We calculated the band gaps of 10 crystals of two elements with r2SCAN0, using the unnamed code, and list them in the table. The mean atomic mass listed here follows from the formula and is not an outcome of the calculations.

| crystal | structure | band gap (eV) | mean atomic mass (u) |
|---|---|---|---|
| HfN | NiAs type | 0.0 | 96 |
| HfOs | CsCl type | 1.6 | 184 |
| PbS | zinc blende | 2.0 | 120 |
| BaS | CsCl type | 3.4 | 85 |
| AgI | zinc blende | 3.5 | 117 |
| TlCl | CsCl type | 3.8 | 120 |
| Na2S | antifluorite | 4.5 | 26 |
| KI | zinc blende | 5.8 | 83 |
| KCl | CsCl type | 7.5 | 37 |
| ScF3 | ReO3 type | 10.2 | 25 |

Crystals with a larger band gap tend to have a lower mean atomic mass. TlCl and HfN provide a counterexample. The band gap of TlCl is larger (3.8 eV against 0.0 eV), but the mean atomic mass of TlCl is higher (120 u against 96 u). The largest band gap belongs to ScF3 (10.2 eV) and the smallest to HfN (0.0 eV).